The minimum direct gaps of 6 crystals that contain niobium were obtained from PBEsol+U calculations run in SIESTA, and the results are tabulated here. All crystals were taken in structures that had already been relaxed with PBEsol. The mean atomic mass was taken from the formula and was not calculated.

```
crystal          minimum direct gap (eV)  mean atomic mass (u)
NbTlO3 (Pbcm)                        2.9                  69.1
LuNbO4 (P2_1)                        2.7                  55.3
LaNbO4 (Pmc2_1)                      2.9                  49.3
Nb2O5 (Pbam)                         2.4                  38.0
ScNbO4 (P2_1)                        2.6                  33.6
NbAlO4 (P2_1)                        2.6                  30.6
```

In most cases, a larger minimum direct gap went with a higher mean atomic mass. One counterexample was NbAlO4, whose minimum direct gap of 2.6 eV was larger than that of Nb2O5, at 2.4 eV. Its mean atomic mass, 30.6 u, was nevertheless lower than the 38.0 u found for Nb2O5.